**Crystals of three elements: degree of spin polarisation near the Fermi level and maximum atomic spin moment**

Below are the degree of spin polarisation near the Fermi level and maximum atomic spin moment of 17 crystals of three elements. They were calculated with PBE. The program was CP2K. All structures had already been relaxed with rev-vdW-DF2. This is a different method from the one used for the values.

| crystal | structure | degree of spin polarisation (%) | max. spin moment of an atom (μB) |
|---|---|---|---|
| Mn3GeO4 | Cm | 3 | 4.6 |
| MnPTe3 | C2/m | 28 | 4.0 |
| MnCrCl6 | R3 | 100 | 3.9 |
| CrSbS3 | P3m1 | 98 | 3.4 |
| CrPtTe4 | P2/m | 13 | 3.4 |
| CrRuCl6 | R3 | 99 | 3.1 |
| CrPtS4 | P2/m | 31 | 2.9 |
| CrWTe4 | P-6m2 | 79 | 2.8 |
| VSbS3 | P3m1 | 99 | 2.3 |
| MnFeSe2 | P-4m2 | 23 | 2.3 |
| CdMoCl6 | R-3m | 100 | 1.9 |
| NbVSe4 | P-6m2 | 17 | 1.2 |
| ReSnSe4 | P3m1 | 57 | 1.0 |
| ReSnS4 | P3m1 | 77 | 0.9 |
| CuSn3O4 | P4/mmm | 36 | 0.5 |
| Re2SeS3 | P3m1 | 17 | 0.3 |
| TaCrTe4 | P-6m2 | 11 | 0.2 |

Among these crystals, the maximum atomic spin moment is largest for Mn3GeO4 (4.6 μB). It is smallest for TaCrTe4 (0.2 μB). Knowing the maximum atomic spin moment of a crystal here says little about its degree of spin polarisation near the Fermi level. The 3 crystals that contain rhenium have a mean maximum atomic spin moment of 0.7 μB. The remaining crystals have a mean of 2.6 μB.